10 crystals of space group Cm listed. Their minimum direct gaps were calculated with HSE06@PBE, run in GPAW 26.7.0. Crystal structures: relaxed with PBEsol first. The values here were calculated on those. Mean atomic mass was taken from the chemical formula. No calculation involved.

```
crystal       mean atomic mass (u)  minimum direct gap (eV)
Ge3TeSeS                        76                      0.6
Tl2Ge2I3Br3                    117                      0.9
MgZnPb3Te5                     135                      0.9
Si7Ge                           34                      1.2
Al4In2As5P                      62                      2.0
AlGa4InP6                       51                      2.1
ZnBe2CdTe3Se                    82                      2.4
Al3Ga2AsP4                      42                      2.7
Si3GeC4                         26                      3.8
KPH2SO3                         19                      6.1
```

For minimum direct gap, KPH2SO3 is at the top with 6.1 eV and Ge3TeSeS at the bottom with 0.6 eV. Trend: higher mean atomic mass, smaller minimum direct gap. It holds for most rows, not all. Not all pairs follow. For ZnBe2CdTe3Se, mean atomic mass is 82 u and minimum direct gap is 2.4 eV. For Si7Ge, mean atomic mass is 34 u and minimum direct gap is 1.2 eV. So the higher mean atomic mass comes with the larger minimum direct gap here.